**Net spin moments per atom for a set of crystals that contain vanadium**

Below are the net spin moments per atom of 9 crystals that contain vanadium. They come from optB86b-vdW calculations in VASP. Structural relaxation was done separately, with PBE+D3(BJ). Mean atomic masses are taken from the formula alone.

| crystal | structure | net moment per atom (μB) | mean atomic mass (u) |
|---|---|---|---|
| VSnTe4 | P2/m | 0.000 | 113 |
| VRe3Se3S5 | P3m1 | 0.000 | 84 |
| Ti3VSe3S5 | P3m1 | 0.063 | 49 |
| HfV4Se5S5 | P3m1 | 0.100 | 62 |
| VSe2 | CdI2 type | 0.100 | 70 |
| VMoS4 | P-3m1 | 0.115 | 46 |
| VPt3Se8 | P-3m1 | 0.136 | 106 |
| VSbS4 | P6_3/mmc | 0.149 | 50 |
| VTe2 | CdI2 type | 0.203 | 102 |

No clear trend connects the net spin moment per atom with the mean atomic mass in this set. Calculations of this kind cannot confirm that each crystal can be made. Some of them exist only on paper.